The following table gives lattice parameter a and density for 11 crystals with the cubic perovskite structure, as calculated by SevenNet at the SevenNet-l3i5 level. The column for mean atomic mass is computed from the formula alone.

| crystal | mean atomic mass (u) | a (Å) | density (g/cm³) |
|---|---|---|---|
| CdCoO3 | 43.9 | 3.763 | 6.834 |
| CaSnO3 | 41.4 | 4.065 | 5.110 |
| LaFeO3 | 48.6 | 3.956 | 6.513 |
| KZnF3 | 32.3 | 4.127 | 3.814 |
| LaTiO3 | 47.0 | 3.958 | 6.287 |
| KCdCl3 | 51.6 | 5.260 | 2.942 |
| CdTiO3 | 41.7 | 3.886 | 5.892 |
| TlNiF3 | 64.0 | 4.146 | 7.459 |
| EuTiO3 | 49.6 | 3.936 | 6.747 |
| SiPbO3 | 56.7 | 3.748 | 8.936 |
| CsPbI3 | 144.2 | 6.382 | 4.604 |

- Among the crystals listed, lattice parameter a is largest for CsPbI3 and smallest for SiPbO3, with 6.382 Å and 3.748 Å respectively.
- Density and lattice parameter a tend to move in opposite directions across the table.
- One exception: density is 7.459 g/cm³ for TlNiF3 and 5.892 g/cm³ for CdTiO3, while lattice parameter a is 4.146 Å for TlNiF3 and 3.886 Å for CdTiO3, so the lattice parameter a of TlNiF3 is larger despite its higher density.
- For the 7 entries that contain oxygen, the mean lattice parameter a is 3.902 Å. It is 4.979 Å for all other entries.